Below are 14 crystals of space group C222 with their maximum zone-centre phonon frequency without LO shift, Young's modulus and formation energy. The values come from PET-MAD-S 1.6 calculations run in UPET.

| crystal | max. phonon at Γ, no LO shift (cm⁻¹) | Young's modulus (GPa) | formation energy (eV/atom) |
|---|---|---|---|
| NbW2Si6 | 426 | 355.59 | -0.33 |
| WMo2Si6 | 417 | 334.60 | -0.36 |
| Ta2VSi6 | 424 | 326.74 | -0.45 |
| Ta2NbSi6 | 391 | 326.28 | -0.49 |
| HfNb3Si8 | 398 | 282.75 | -0.52 |
| NbW2Ge6 | 263 | 279.90 | 0.00 |
| Ta2WGe6 | 249 | 268.94 | -0.06 |
| Ti2TaGe6 | 281 | 208.83 | -0.33 |
| Zr3HfSi8 | 353 | 207.08 | -0.52 |
| In6AsP5 | 324 | 74.69 | -0.37 |
| ZnGa8Pt | 233 | 43.88 | -0.13 |
| CuPdSn8 | 150 | 40.63 | 0.00 |
| CuAuSn8 | 152 | 39.73 | 0.09 |
| AuHgSn8 | 130 | 28.02 | 0.13 |

Splitting the table helps here. The 3 crystals that contain tin have a mean formation energy of 0.07 eV/atom, the others one of -0.32 eV/atom. As a rule here, the formation energy is lower in crystals whose maximum zone-centre phonon frequency without LO shift is higher. NbW2Si6 and Zr3HfSi8 go against this. Although NbW2Si6 has the higher maximum zone-centre phonon frequency without LO shift of the two (426 cm⁻¹ and 353 cm⁻¹), its formation energy of -0.33 eV/atom is higher than the -0.52 eV/atom of Zr3HfSi8.